I used Quantum ESPRESSO with PBE to calculate the density, density of states near the Fermi level and lattice parameter a of 16 crystals of space group P3m1 that contain germanium, and the table lists the results.

```
crystal   density (g/cm³)  DOS within 0.2 eV of the Fermi level (states/eV per atom)  a (Å)
GeSn2Pb3              6.8                                                      0.223   4.75
Ge2Sn3Pb              5.9                                                      0.200   4.54
SiGe2Pb3              6.7                                                      0.156   4.52
Ge5Sn3                5.3                                                      0.068   4.30
SiGe2Pb               5.8                                                      0.150   4.22
Cu7SiGe               8.1                                                      0.252   4.12
Si2Ge3Pb              5.3                                                      0.142   4.12
GePb2C                8.0                                                      0.328   4.12
Si2GeSn               4.1                                                      0.222   4.11
NiPdGe                9.3                                                      0.526   4.08
Si3Ge2Sn              4.0                                                      0.067   4.06
CoNiGe                9.0                                                      0.767   4.01
TaSi2Ge3              5.5                                                      0.644   3.92
SnGeSiC               5.1                                                      0.064   3.75
Ge2C                  5.6                                                      0.220   3.43
GePbAsN               7.7                                                      0.332   3.18
```

CoNiGe has the highest density of states near the Fermi level in the table, at 0.767 states/eV per atom, while SnGeSiC has the lowest, at 0.064 states/eV per atom. Crystals with a higher density mostly have a higher density of states near the Fermi level as well. GeSn2Pb3 does not fit this tendency: its density is higher than that of TaSi2Ge3 (6.8 g/cm³ against 5.5 g/cm³), yet its density of states near the Fermi level is lower (0.223 states/eV per atom against 0.644 states/eV per atom). Crystals that contain tin, of which there are 6, average 0.141 states/eV per atom in density of states near the Fermi level, while the others average 0.352 states/eV per atom.